The table lists maximum gap near the Fermi level and outward shift of the neighbours for 11 point defects in crystals that contain zirconium, calculated with PBEsol in VASP.

```
crystal     crystal structure                                                              defect  max. gap near the Fermi level (eV)  mean outward shift of neighbours (Å)
Zr2NiPtSn2                R3m                  Ni-on-Sn antisite (10-fold site), cell of 24 atoms                                0.32                                   0.0
ZrHfN2O                    Cm                           N vacancy (site 4 of 6), cell of 29 atoms                                1.00                                   0.1
ZrTi2Pb3O9               Cmm2                                        Ti vacancy, cell of 29 atoms                                1.04                                   0.3
ZrTiPb2O6                Pmm2                          O vacancy (next to 1 Zr), cell of 29 atoms                                1.63                                   0.3
ZrHf2GeO8                P2/m                                 Zr-on-Hf antisite, cell of 24 atoms                                2.52                                   0.0
Zr3TiO8                 I-42m                           O vacancy (4-fold site), cell of 23 atoms                                2.53                                  -0.1
ZrHf2TiO8               P-42m                           O vacancy (3-fold site), cell of 23 atoms                                2.61                                   0.0
ZrO2                     Ccce  O vacancy, +2% biaxial strain in the (110) plane, cell of 23 atoms                                2.75                                   0.0
ZrHfO4                  P-4m2                                        Zr vacancy, cell of 23 atoms                                3.05                                   0.1
ZrHfSn2O8                  Pm                   Zr-on-Sn antisite (site 1 of 2), cell of 24 atoms                                3.16                                   0.0
ZrHfGe2O8                 I-4                   Hf-on-Ge antisite (site 2 of 2), cell of 24 atoms                                4.17                                   0.2
```

Maximum gap near the Fermi level and outward shift of the neighbours show no clear relation in this table. The 6 crystals that contain hafnium have a mean maximum gap near the Fermi level of 2.75 eV, the others one of 1.65 eV. The largest maximum gap near the Fermi level belongs to the Hf-on-Ge antisite in ZrHfGe2O8, at 4.17 eV. The smallest maximum gap near the Fermi level belongs to the Ni-on-Sn antisite in Zr2NiPtSn2, at 0.32 eV.